# The density of states near the Fermi level and work function of films with (111) faces that contain platinum from calculation

For 11 films with (111) faces that contain platinum, the density of states near the Fermi level and work function given below were calculated with PBE in CP2K. Before these calculations, the geometries were relaxed with PBEsol.

```
crystal,crystal structure,film,DOS within 0.2 eV of the Fermi level (states/eV per atom),work function (eV)
In2Pt(111),–,"15 Å, In at the surface",0.39,4.062
AlIn3Pt2(111),–,"15 Å, Al at the surface",0.41,4.353
In3Pt2Sn(111),–,"15 Å, Sn at the surface",0.46,4.315
TiPt3(111),–,"9 Å, Pt at the surface",0.49,5.311
Al2Pt(111),antifluorite,3.4 Å,0.55,4.322
Ti2Pd3Pt3(111),–,"9 Å, Pd at the surface",0.57,4.899
Ti2Ni3Pt3(111),–,"9 Å, Ni at the surface",0.61,4.601
Fe3Ni2Pt3(111),–,"8 Å, Pt at the surface",0.77,5.266
Fe3Pt(111),Cu3Au type,8.5 Å,1.12,4.574
Ni3Pt(111),Cu3Au type,4.2 Å,1.60,5.192
PdPt(111),–,"9 Å, Pt at the surface",2.07,5.754
```

Ordered by work function, the crystals fall roughly into the same order of density of states near the Fermi level. The trend does not hold for TiPt3(111) relative to Fe3Pt(111). The work function is larger for TiPt3(111) (5.311 eV) than for Fe3Pt(111) (4.574 eV), while the density of states near the Fermi level is lower for TiPt3(111) (0.49 states/eV per atom) than for Fe3Pt(111) (1.12 states/eV per atom).

PdPt(111) has the highest density of states near the Fermi level in the table, at 2.07 states/eV per atom, and In2Pt(111) the lowest, at 0.39 states/eV per atom. Crystals that contain indium, 3 in number, average 0.42 states/eV per atom in density of states near the Fermi level, while the remainder average 0.97 states/eV per atom.